Minimum direct gap and mean nearest-neighbour distance of sheets that contain strontium

This page collects calculated values of minimum direct gap and mean nearest-neighbour distance for 7 sheets that contain strontium. All calculations were carried out in GPAW 26.7.0 with PBEsol.

| crystal | minimum direct gap (eV) | mean nearest-neighbour distance (Å) |
|---|---|---|
| SrSn3O4 | 1.70 | 2.195 |
| SrSbSe2Cl | 0.39 | 2.753 |
| SrPbPBr | 1.41 | 2.885 |
| SrBi2Se4 | 1.50 | 2.938 |
| SrPbPI | 1.19 | 2.967 |
| SrIBr | 4.49 | 3.118 |
| SrBi2Te4 | 1.32 | 3.138 |

Comparing the minimum direct gap with the mean nearest-neighbour distance across the table reveals no consistent pattern. Of all entries, SrIBr shows the largest minimum direct gap (4.49 eV). At the other end stands SrSbSe2Cl, with 0.39 eV.